For 9 crystals that contain molybdenum we computed the density, volume per atom and density of states near the Fermi level with PBE in GPAW 26.7.0, and the results are collected in the table. Unlike the other columns, the mean atomic mass needs no calculation. It follows from the formula.

```
crystal,density (g/cm³),volume per atom (Å³),DOS within 0.2 eV of the Fermi level (states/eV per atom),mean atomic mass (u)
CrMoB8 (C2/m),4.9,7.99,0.11,23.4
VMo2Si6 (Fmmm),5.7,13.41,0.36,45.7
VMoC (P3m1),7.5,11.78,0.50,53.0
TiAlMo2 (P4/mmm),7.0,15.86,0.71,66.7
Ta2Mo2CN3 (P3m1),11.8,10.66,0.31,76.0
CrMo2 (I4/mmm),9.4,14.44,0.72,81.3
HfMoC (P3m1),11.1,14.24,0.66,95.5
TaMoN (R3m),12.6,12.81,0.62,97.0
IrMoSi (half-Heusler),10.5,16.71,0.77,105.4
```

If you compare two crystals from the table, the one with the larger volume per atom usually also has the higher density of states near the Fermi level. The tendency does not hold for VMo2Si6 and VMoC. The volume per atom of VMo2Si6 is larger, 13.41 Å³ compared with 11.78 Å³, but its density of states near the Fermi level, 0.36 states/eV per atom, is lower than that of VMoC, 0.50 states/eV per atom. Sorted from the highest density of states near the Fermi level to the lowest density of states near the Fermi level, the list starts with IrMoSi at 0.77 states/eV per atom and ends with CrMoB8 at 0.11 states/eV per atom.